Listed below are 12 crystals that contain phosphorus with their densities. The values were calculated in UPET 0.3.1 at the PET-OMAD-S+D3(BJ) level. The mean atomic mass was taken from the formula and was not calculated.

| crystal | structure | density (g/cm³) | mean atomic mass (u) |
|---|---|---|---|
| AlInSbP | Pm | 4.682 | 73.6 |
| Al4AsP3 | Pm | 2.793 | 34.5 |
| B4Sb3P | P-43m | 5.855 | 54.9 |
| NaSnP | P6_3mc | 4.055 | 57.6 |
| Al2In2SbAs2P | Pm | 4.826 | 73.3 |
| SrPbPI | Pmm2 | 4.547 | 113.2 |
| Al3InAs2P2 | P1 | 3.818 | 50.9 |
| Al4SbAs2P | P-42m | 3.703 | 51.3 |
| GaCuPCl | I2_12_12_1 | 4.270 | 49.9 |
| AlGa2As2P | P3m1 | 4.519 | 57.9 |
| Al3Sb2P | Imm2 | 3.927 | 59.2 |
| Al2GaInAs3P | Pm | 4.520 | 61.8 |

No crystal in the table had a density above that of B4Sb3P, which was 5.855 g/cm³, or below that of Al4AsP3, which was 2.793 g/cm³. The density tended to follow the mean atomic mass. Crystals whose mean atomic mass was higher generally showed a higher density. The tendency did not hold for Al2GaInAs3P and B4Sb3P. Al2GaInAs3P had a mean atomic mass of 61.8 u and a density of 4.520 g/cm³, while B4Sb3P had 54.9 u and 5.855 g/cm³, so the higher mean atomic mass came with the lower density. For Al2GaInAs3P the volume per atom was 22.70 Å³, and for B4Sb3P it was 15.58 Å³. This difference made Al2GaInAs3P the less dense of the two, even though its atoms were heavier. Another exception concerned SrPbPI and Al2In2SbAs2P. Although SrPbPI had the higher mean atomic mass, at 113.2 u against 73.3 u, its density was lower, at 4.547 g/cm³ against 4.826 g/cm³ for Al2In2SbAs2P. SrPbPI was less dense than Al2In2SbAs2P despite its heavier atoms. Its volume per atom of 41.33 Å³, against 25.21 Å³ for Al2In2SbAs2P, accounted for this.